### Crystals that contain aluminium compared by mean nearest-neighbour distance, density and formation energy

This section collects mean nearest-neighbour distance, density and formation energy for 11 crystals that contain aluminium. The values are results of AM05 calculations carried out with ABINIT 10.8.3.

```
crystal   structure  mean nearest-neighbour distance (Å)  density (g/cm³)  formation energy (eV/atom)
AlW         WC type                                 2.74           11.511                      0.0200
TaAl        WC type                                 2.84           10.304                     -0.1754
NbAl        WC type                                 2.85            5.908                     -0.1771
TiAl           R-3m                                 2.85            3.805                     -0.1895
NbAl5        P6_322                                 2.79            3.945                     -0.2093
Al5Mo        P6_322                                 2.74            4.221                     -0.2411
TiAl        WC type                                 2.83            3.844                     -0.2563
TiAl      CsCl type                                 2.74            3.940                     -0.2788
TiAl         P4/mmm                                 2.80            3.930                     -0.4146
Al5As2P3      I-4m2                                 2.40            2.916                     -0.4768
Al3AsP2        Imm2                                 2.39            2.825                     -0.4874
```

There is a general tendency for the formation energy to be higher in crystals whose density is higher. Against this trend, TiAl (CsCl type) has a higher density than TiAl (R-3m) (3.940 g/cm³ versus 3.805 g/cm³), and still the formation energy of TiAl (CsCl type) is lower: -0.2788 eV/atom against -0.1895 eV/atom. The density is almost equal for NbAl5 (3.945 g/cm³) and TiAl (P4/mmm) (3.930 g/cm³), whereas the formation energy is -0.2093 eV/atom for the former and -0.4146 eV/atom for the latter. Of all entries, Al3AsP2 shows the lowest formation energy, -0.4874 eV/atom, and AlW the highest, 0.0200 eV/atom.